### Band gap, ionisation energy and layer spacing of sheets that contain selenium

Listed are 6 sheets that contain selenium with their band gap, ionisation energy and layer spacing, all computed at the optB88-vdW level in CP2K.

| crystal | form | band gap (eV) | ionisation energy (eV) | layer spacing (Å) |
|---|---|---|---|---|
| PtSe2 | 3 layers | 0.18 | 5.1 | 5.34 |
| PtSeS | 4 layers | 0.33 | 5.6 | 5.38 |
| PtSnSe4 | 3 layers | 0.51 | 5.6 | 5.83 |
| HfSeS | 3 layers | 0.68 | 6.1 | 6.07 |
| HfSe2 | 4 layers | 0.63 | 5.8 | 6.24 |
| Sb2Se3 | parallel, Se over Sb | 0.41 | 5.5 | 9.97 |

The band gap ranges from 0.18 eV for PtSe2 to 0.68 eV for HfSeS. Band gap and ionisation energy tend to rise together: a larger band gap mostly means a higher ionisation energy. Sb2Se3 and PtSeS run against the tendency. Sb2Se3 has the larger band gap, 0.41 eV against 0.33 eV, yet the lower ionisation energy, 5.5 eV against 5.6 eV. The 3 crystals that contain platinum have a mean band gap of 0.34 eV, the others one of 0.57 eV.